## Computed electron mean free paths at 300 K for a set of crystals of space group P-6m2

This table gives electron mean free paths at 300 K for 12 crystals of space group P-6m2. The values are not measured. They were calculated with r2SCAN, using the unnamed plane-wave code. The mean atomic mass in the table is not a result of the calculations. It follows directly from the chemical formula.

| crystal | electron mean free path at 300 K (nm) | mean atomic mass (u) |
|---|---|---|
| W3Mo2C5 | 22.72 | 80.3 |
| ZrTaAlC | 5.45 | 77.8 |
| Mo2SiP | 7.68 | 62.7 |
| Ti2Ta2VN5 | 3.82 | 57.9 |
| HfTaAlC | 7.80 | 99.6 |
| TaW2C3 | 5.73 | 97.4 |
| ZrHfC2 | 14.89 | 73.4 |
| Ru3Mo | 4.02 | 99.8 |
| Zn3Pt | 11.34 | 97.8 |
| TiTaAlC | 10.32 | 67.0 |
| HfTiN2 | 7.20 | 63.6 |
| HfWC2 | 1.88 | 96.6 |

There is no clear trend linking the mean atomic mass to the electron mean free path at 300 K in this set of crystals. Zn3Pt and HfWC2 have nearly the same mean atomic mass (97.8 u and 96.6 u), but clearly different electron mean free paths at 300 K (11.34 nm and 1.88 nm).